# Crystals that contain gold: densities of states near the Fermi level

These are calculated values, not measured ones: densities of states near the Fermi level for 8 crystals that contain gold, computed with PBEsol using FLEUR. The crystal structures were relaxed with PBE beforehand, and these calculations use those geometries. The mean atomic mass is not a calculated result. It follows directly from the chemical formula.

| crystal | mean atomic mass (u) | DOS within 0.2 eV of the Fermi level (states/eV per atom) |
|---|---|---|
| Ca6MgAu (C2/m) | 57.72 | 1.15 |
| NiCuAuSn (Pmn2_1) | 109.48 | 0.46 |
| LaAuSi (I4_1md) | 121.32 | 0.74 |
| Ag5AuSn2 (Pmm2) | 121.72 | 0.30 |
| NiAuSb2 (P-3m1) | 124.80 | 0.44 |
| GaAu (Pnma) | 133.35 | 0.26 |
| CdAuSn2 (P-3m1) | 136.70 | 0.37 |
| La2AgAu4Sn (R-3m) | 161.53 | 0.40 |

GaAu sits at the low end with a density of states near the Fermi level of 0.26 states/eV per atom, and Ca6MgAu at the high end with 1.15 states/eV per atom. There is a tendency for the density of states near the Fermi level to be lower where the mean atomic mass is higher.

Compare La2AgAu4Sn with Ag5AuSn2: at 161.53 u against 121.72 u, the mean atomic mass of La2AgAu4Sn is higher, while its density of states near the Fermi level of 0.40 states/eV per atom is higher than the 0.30 states/eV per atom of Ag5AuSn2. Averaged over the 4 entries that contain tin, the density of states near the Fermi level is 0.38 states/eV per atom. The remaining crystals average 0.65 states/eV per atom.